### Table: maximum gap near the Fermi level and maximum atomic spin moment of point defects in crystals that contain yttrium

The table lists the maximum gap near the Fermi level and maximum atomic spin moment of 6 point defects in crystals that contain yttrium, calculated with WC in GPAW. The calculations use geometries relaxed earlier with r2SCAN.

| crystal | crystal structure | defect | max. gap near the Fermi level (eV) | max. spin moment of an atom (μB) |
|---|---|---|---|---|
| LaY2AlO6 | R3 | 16.7% N | 2.647 | 0.3 |
| YTaSi2O8 | I-4 | Si vacancy (site 1 of 2), cell of 23 atoms | 2.572 | 0.4 |
| YInO3 | R32 | In vacancy, cell of 29 atoms | 2.265 | 0.3 |
| YNbO4 | C2/c | 12.5% N | 2.249 | 0.3 |
| YAsO4 | I4_1/a | Hf-doped, cell of 24 atoms | 1.834 | 0.2 |
| Y4MgZnS8 | F-43m | 12.5% P | 0.222 | 0.2 |

The maximum gap near the Fermi level ranges from 0.222 eV for Y4MgZnS8 with 12.5% P to 2.647 eV for LaY2AlO6 with 16.7% N. Ranked by maximum gap near the Fermi level, the crystals largely follow the same ranking in maximum atomic spin moment, but the match is not exact. One exception is LaY2AlO6 with 16.7% N compared with the Si vacancy in YTaSi2O8. Its maximum gap near the Fermi level of 2.647 eV exceeds the 2.572 eV of the Si vacancy in YTaSi2O8, while its maximum atomic spin moment of 0.3 μB is smaller than the 0.4 μB of the Si vacancy in YTaSi2O8.